Comparison of densities of states near the Fermi level across crystals that contain ruthenium

This page collects the densities of states near the Fermi level of 16 crystals that contain ruthenium, as calculated with AM05 in Quantum ESPRESSO. The crystal structures were relaxed beforehand with PBEsol. The mean atomic mass depends only on the formula, so it is not an outcome of the calculations.

| crystal | DOS within 0.2 eV of the Fermi level (states/eV per atom) | mean atomic mass (u) |
|---|---|---|
| CoNiRu2 (P2/m) | 1.61 | 79.94 |
| AlRhRu (Pmmm) | 1.27 | 76.99 |
| Co3RuSi4 (R3) | 0.73 | 48.78 |
| KLaRu2O6 (P4/mmm) | 0.69 | 47.61 |
| Ti2RuC (P6_3/mmc) | 0.68 | 52.20 |
| Zr2RuC (P6_3/mmc) | 0.67 | 73.88 |
| RuBiO3 (R3c) | 0.62 | 71.61 |
| Nb2RuC (P6_3/mmc) | 0.62 | 74.72 |
| ZrTaRuN3 (P-6) | 0.60 | 69.21 |
| RuO2 (rutile) | 0.56 | 44.36 |
| KRu2BiO6 (P4/mmm) | 0.52 | 54.62 |
| IrRuSiGe (P4mm) | 0.47 | 98.50 |
| TiRuCN (P3m1) | 0.46 | 43.74 |
| Ta2Ru2CN3 (C2/m) | 0.44 | 77.26 |
| CoNiRuSi6 (P3m1) | 0.36 | 43.02 |
| BaRu2As2 (I4/mmm) | 0.35 | 97.86 |

Set against each other, the density of states near the Fermi level and the mean atomic mass of these crystals show no clear connection. CoNiRu2 has the highest density of states near the Fermi level in the table, at 1.61 states/eV per atom, while BaRu2As2 has the lowest density of states near the Fermi level, at 0.35 states/eV per atom. Taking only the 3 crystals that contain cobalt, the mean density of states near the Fermi level is 0.90 states/eV per atom. For the others it is 0.61 states/eV per atom.

These results say nothing about whether every crystal here can actually be made. Some are known only from calculations.